The table lists density of states near the Fermi level and change in volume per atom for 12 platinum-doped crystals. We compute all values with r2SCAN in VASP.

```json
[
  {"crystal": "Nb", "crystal structure": "bcc", "defect": "Pt-doped, cell of 32 atoms", "DOS within 0.4 eV of the Fermi level (states/eV per atom)": 1.2, "change in volume (%)": -0.9},
  {"crystal": "MnPd", "crystal structure": "CsCl type", "defect": "Pt-doped, cell of 32 atoms", "DOS within 0.4 eV of the Fermi level (states/eV per atom)": 0.5, "change in volume (%)": 0.0},
  {"crystal": "LiPd2Sn", "crystal structure": "Heusler", "defect": "Pt-doped, cell of 32 atoms", "DOS within 0.4 eV of the Fermi level (states/eV per atom)": 0.4, "change in volume (%)": 0.0},
  {"crystal": "ThPd2Si2", "crystal structure": "I4/mmm", "defect": "Pt-doped, cell of 25 atoms", "DOS within 0.4 eV of the Fermi level (states/eV per atom)": 0.4, "change in volume (%)": 0.0},
  {"crystal": "LaIrSi3", "crystal structure": "I4mm", "defect": "Pt-doped, cell of 25 atoms", "DOS within 0.4 eV of the Fermi level (states/eV per atom)": 0.3, "change in volume (%)": 0.2},
  {"crystal": "Al4RhRu3", "crystal structure": "Im-3m", "defect": "Pt-doped, cell of 32 atoms", "DOS within 0.4 eV of the Fermi level (states/eV per atom)": 0.6, "change in volume (%)": 0.3},
  {"crystal": "NbN", "crystal structure": "WC type", "defect": "Pt-doped, cell of 36 atoms", "DOS within 0.4 eV of the Fermi level (states/eV per atom)": 0.1, "change in volume (%)": 0.5},
  {"crystal": "AlNi", "crystal structure": "CsCl type", "defect": "Pt-doped, cell of 32 atoms", "DOS within 0.4 eV of the Fermi level (states/eV per atom)": 0.4, "change in volume (%)": 0.8},
  {"crystal": "Cu3SbS4", "crystal structure": "I-42m", "defect": "Pt-doped, cell of 32 atoms", "DOS within 0.4 eV of the Fermi level (states/eV per atom)": 0.3, "change in volume (%)": 1.1},
  {"crystal": "Ta2Ni", "crystal structure": "I4/mcm", "defect": "Pt-doped, cell of 24 atoms", "DOS within 0.4 eV of the Fermi level (states/eV per atom)": 0.8, "change in volume (%)": 1.8},
  {"crystal": "Ni3Si", "crystal structure": "Cu3Au type", "defect": "Pt-doped, cell of 32 atoms", "DOS within 0.4 eV of the Fermi level (states/eV per atom)": 0.6, "change in volume (%)": 1.9},
  {"crystal": "Fe2As", "crystal structure": "P4/nmm", "defect": "Pt-doped, cell of 24 atoms", "DOS within 0.4 eV of the Fermi level (states/eV per atom)": 0.6, "change in volume (%)": 2.1}
]
```

For this set, knowing the density of states near the Fermi level tells us little about the change in volume per atom. The change in volume per atom is largest for Pt-doped Fe2As (2.1 %) and smallest for Pt-doped Nb (-0.9 %).